## Computed values of density, basal-plane Drude plasma energy, mean nearest-neighbour distance and product of resistivity and mean free path for crystals of space group P-6m2 that contain silver

For this report, the density, basal-plane Drude plasma energy, mean nearest-neighbour distance and product of resistivity and mean free path of 9 crystals of space group P-6m2 that contain silver were calculated with PBE using VASP, and the results are collected in the following table.

| crystal | density (g/cm³) | basal-plane Drude plasma energy (eV) | mean nearest-neighbour distance (Å) | resistivity × mean free path (×10⁻¹⁶ Ω m²) |
|---|---|---|---|---|
| AgSn3 | 7.60 | 7.981 | 3.105 | 10.01 |
| In3Ag | 7.64 | 8.036 | 3.089 | 9.53 |
| CdAg | 9.22 | 7.568 | 2.956 | 10.92 |
| Al3Ag | 4.65 | 8.725 | 2.843 | 8.11 |
| TiAl2Ag | 5.23 | 4.289 | 2.811 | 16.82 |
| Cu2AgSn | 7.96 | 7.882 | 2.571 | 8.23 |
| Al2NiAg | 6.21 | 5.673 | 2.553 | 10.29 |
| TiCo2Ag | 8.11 | 4.689 | 2.545 | 9.73 |
| AlCo2Ag | 7.86 | 4.742 | 2.527 | 11.60 |

The product of resistivity and mean free path ranges from 8.11 ×10⁻¹⁶ Ω m² for Al3Ag, which has the smallest product of resistivity and mean free path, up to 16.82 ×10⁻¹⁶ Ω m² for TiAl2Ag, which has the largest product of resistivity and mean free path. There is a tendency in the table for a larger product of resistivity and mean free path to go together with a lower basal-plane Drude plasma energy, even if not every crystal fits it. Not all crystals fit this pattern, as the case of CdAg and TiCo2Ag shows: the product of resistivity and mean free path of CdAg is larger (10.92 ×10⁻¹⁶ Ω m² against 9.73 ×10⁻¹⁶ Ω m²), while its basal-plane Drude plasma energy is higher (7.568 eV against 4.689 eV).